Below are the mean nearest-neighbour distance, ionisation energy and electron affinity of 9 films with (110) faces that contain oxygen. All values were calculated with r2SCAN using VASP 6.6.1.

| crystal | crystal structure | film | mean nearest-neighbour distance (Å) | ionisation energy (eV) | electron affinity (eV) |
|---|---|---|---|---|---|
| HfMoN2O2(110) | C2/m | 11.2 Å | 1.863 | 6.189 | 4.46 |
| SiO2(110) | rutile | 8.9 Å | 1.729 | 8.085 | 3.70 |
| K2Zn6O7(110) | P4_2/mnm | 7.7 Å | 1.993 | 3.272 | 3.21 |
| TiO2(110) | P4_2/mnm | 6.5 Å | 1.853 | 7.849 | 5.05 |
| HfO2(110) | I4_1/amd | 4.2 Å | 1.950 | 5.571 | 2.16 |
| Ta2O5(110) | C2/c | 9.1 Å | 1.888 | 6.855 | 3.38 |
| SiGeO4(110) | C222_1 | 10.0 Å | 1.652 | 8.381 | 3.99 |
| MgO(110) | rock salt | 19.3 Å | 2.064 | 4.834 | 2.09 |
| ScAsO4(110) | I4_1/amd | 4.8 Å | 1.769 | 8.230 | 4.24 |

The ionisation energy is highest for SiGeO4(110) and lowest for K2Zn6O7(110), with values of 8.381 eV and 3.272 eV. On the whole, the mean nearest-neighbour distance goes down as the ionisation energy goes up, although some crystals may not fit the trend. A case that breaks the pattern is Ta2O5(110) next to HfMoN2O2(110). Its ionisation energy is higher, 6.855 eV compared with 6.189 eV, and still its mean nearest-neighbour distance is larger, 1.888 Å compared with 1.863 Å.